Table: formation energy, minimum optical phonon frequency, transverse speed of sound and elastic constant C11 for crystals of space group P4/mmm that contain nitrogen

Below are the formation energy, minimum optical phonon frequency, transverse speed of sound and elastic constant C11 of 7 crystals of space group P4/mmm that contain nitrogen. None of these numbers comes from experiment. They were all calculated in VASP 6.6.1 at the r2SCAN level.

| crystal | formation energy (eV/atom) | min. optical phonon at Γ (cm⁻¹) | transverse speed of sound (km/s) | C11 (GPa) |
|---|---|---|---|---|
| HfTiN2 | -1.955 | 206.5 | 4.30 | 531 |
| ZrCrN2 | -1.356 | 182.8 | 4.87 | 450 |
| ZrHfN2 | -1.982 | 176.1 | 3.95 | 487 |
| Mg3BN3 | -1.038 | 152.9 | 4.59 | 300 |
| ScAlN2 | -1.650 | 146.4 | 6.68 | 502 |
| Sc5InN6 | -1.820 | 104.0 | 5.49 | 427 |
| Cd3BN3 | 0.045 | 55.9 | 2.26 | 209 |

Now compare formation energy and elastic constant C11. Crystals with a higher formation energy mostly have a lower elastic constant C11. This is a tendency, not a strict rule. Not every pair follows the trend. For HfTiN2 the formation energy is -1.955 eV/atom and the elastic constant C11 is 531 GPa. For ZrHfN2 they are -1.982 eV/atom and 487 GPa. So HfTiN2 has the higher formation energy, but its elastic constant C11 is higher. Start with the extremes. HfTiN2 has the highest elastic constant C11 in the table, at 531 GPa. Cd3BN3 has the lowest, at 209 GPa.